Listed below are 9 point defects in crystals that contain antimony with their substitution energy and maximum gap near the Fermi level, all calculated with r2SCAN using VASP.

```
crystal       crystal structure                      defect  substitution energy (eV)  max. gap near the Fermi level (eV)
Na2BiSbO4                    C2   N-doped, cell of 32 atoms                      4.56                               0.724
Al3GaSb3As                  R3m  Pb-doped, cell of 32 atoms                      1.24                               0.310
YSb                 zinc blende  Ca-doped, cell of 32 atoms                      1.23                               1.707
Al3Ga3Sb4As2                 Cm  Si-doped, cell of 24 atoms                      0.98                               0.659
Al4SbAs3                   Pmm2  Te-doped, cell of 32 atoms                      0.56                               1.224
InAlSb2                   P-4m2  Te-doped, cell of 32 atoms                      0.52                               0.783
Al8SbAs7                     C2  Ga-doped, cell of 32 atoms                      0.29                               1.630
CdSbS2Br                   C2/m  Na-doped, cell of 30 atoms                      0.08                               1.868
Na3SbSeS3                   R3m  Ti-doped, cell of 32 atoms                     −2.25                               2.071
```

The values of maximum gap near the Fermi level span from 2.071 eV for Ti-doped Na3SbSeS3 down to 0.310 eV for Pb-doped Al3GaSb3As. Most crystals with a larger maximum gap near the Fermi level show a lower substitution energy.

The tendency does not hold for Ca-doped YSb and Te-doped InAlSb2. Although Ca-doped YSb has a larger maximum gap near the Fermi level, 1.707 eV against 0.783 eV, its substitution energy of 1.23 eV is higher than the 0.52 eV of Te-doped InAlSb2. The 5 crystals that contain aluminium have a mean maximum gap near the Fermi level of 0.921 eV. The others have a mean maximum gap near the Fermi level of 1.593 eV.

Defect energies are computed for neutral defects. The atoms involved are exchanged with the pure elements.